# Crystals of three elements and their calculated densities of states near the Fermi level

For this numerical experiment the densities of states near the Fermi level of 8 crystals of three elements were calculated with LAK, using VASP 6.6.1, and the results are collected in the following table. The crystal structures were taken from an earlier relaxation with PBEsol. The column giving the mean atomic mass is determined by the formula of each crystal rather than by the calculations.

```
crystal          structure  DOS within 0.2 eV of the Fermi level (states/eV per atom)  mean atomic mass (u)
Co2NiSi6              Immm                                                      0.221                  38.3
SrNbO3    cubic perovskite                                                      0.240                  45.7
OsTcO6              P4/mmm                                                      0.280                  47.9
Mg6AgAu             P4/mmm                                                      0.315                  56.3
NaIrSi3               I4mm                                                      0.327                  59.9
HfTa3Si4              Pmm2                                                      0.351                 104.2
HfSnTe4              P-4m2                                                      0.393                 134.6
ZrTiN               Pmn2_1                                                      0.431                  51.0
```

The mean atomic mass and the density of states near the Fermi level broadly rise together: crystals whose mean atomic mass is higher usually also have a higher density of states near the Fermi level. An exception to the trend appears when NaIrSi3 is compared with ZrTiN. The mean atomic mass of NaIrSi3, 59.9 u, is higher than that of ZrTiN, 51.0 u, and still its density of states near the Fermi level is lower, 0.327 states/eV per atom against 0.431 states/eV per atom. The density of states near the Fermi level spans a range from 0.221 states/eV per atom for Co2NiSi6 up to 0.431 states/eV per atom for ZrTiN.